## Calculated volume per atom, density of states near the Fermi level and degree of spin polarisation near the Fermi level for a set of crystals that contain molybdenum

The following table presents the volume per atom, density of states near the Fermi level and degree of spin polarisation near the Fermi level of 10 crystals that contain molybdenum, as calculated with PBE using VASP. Volumes obtained with PBE are generally a little larger than measured values, so that the densities are somewhat underestimated.

```
crystal                volume per atom (Å³)  DOS within 0.2 eV of the Fermi level (states/eV per atom)  degree of spin polarisation (%)
Ag3Mo (Fm-3m)                          17.3                                                        1.2                             60.4
Co2NiMo (Pmm2)                         11.9                                                        1.2                             22.1
Co4Ni3Mo (P-4m2)                       11.3                                                        1.1                             68.3
Co4WMo3 (P-6m2)                        13.3                                                        1.1                             17.2
La2FeMoGe2 (P-4m2)                     22.0                                                        1.0                             20.6
Ti2Co5NiMo2 (P4/mmm)                   12.8                                                        1.0                              8.8
VMoSe4 (Cmmm)                          21.2                                                        0.9                             11.5
PdMoSi (half-Heusler)                  17.3                                                        0.7                             52.2
CrMo3N4 (P2/m)                          9.6                                                        0.5                              1.9
Cr2MoN3 (Immm)                          9.3                                                        0.4                              7.2
```

Of all the entries, Co4Ni3Mo shows the highest degree of spin polarisation near the Fermi level (68.3 %), while CrMo3N4 shows the lowest degree of spin polarisation near the Fermi level (1.9 %). The density of states near the Fermi level and the degree of spin polarisation near the Fermi level vary largely in the same direction: a higher density of states near the Fermi level usually coincides with a higher degree of spin polarisation near the Fermi level. Co4WMo3 and PdMoSi do not follow the tendency. The density of states near the Fermi level is 1.1 states/eV per atom for Co4WMo3 and 0.7 states/eV per atom for PdMoSi, so higher for Co4WMo3, while the degree of spin polarisation near the Fermi level of Co4WMo3 (17.2 %) is lower than that of PdMoSi (52.2 %).